Computed density of states near the Fermi level and surface energy of films with (100) faces

The table lists the density of states near the Fermi level and surface energy of 12 films with (100) faces, all calculated with PBEsol in GPAW.

```
crystal,crystal structure,film,DOS within 0.2 eV of the Fermi level (states/eV per atom),surface energy (J/m²)
CoNiSi4(100),Pmmn,7.5 Å,0.41,1.8
TiSi(100),Cmmm,10.9 Å,0.64,1.7
CuPd3(100),I4/mmm,7.6 Å,1.37,1.9
Al2CuPt(100),P2_1,14.2 Å,0.30,1.8
CoCu(100),C2/m,8.1 Å,0.94,2.0
TaWGe4(100),Cmmm,7.1 Å,0.75,2.0
BaAl4(100),I4/mmm,11.3 Å,0.44,0.9
NbNi3(100),Pmmn,4.2 Å,0.87,2.5
Zr2TaGe2(100),P4/mbm,6.9 Å,1.05,2.6
SrCu2As2(100),I4/mmm,8.3 Å,0.29,0.9
FeCo2Pd2(100),C2/m,10.9 Å,1.02,2.3
CoPdGe2(100),P2_1,9.5 Å,0.72,1.3
```

Sorting the table by surface energy shows the density of states near the Fermi level increasing for the most part. An exception is NbNi3(100): its surface energy is higher than that of CuPd3(100) (2.5 J/m² against 1.9 J/m²), yet its density of states near the Fermi level is lower (0.87 states/eV per atom against 1.37 states/eV per atom). Dividing the table by whether the crystals contain palladium gives a mean density of states near the Fermi level of 1.04 states/eV per atom for the 3 that do and 0.63 states/eV per atom for those that do not.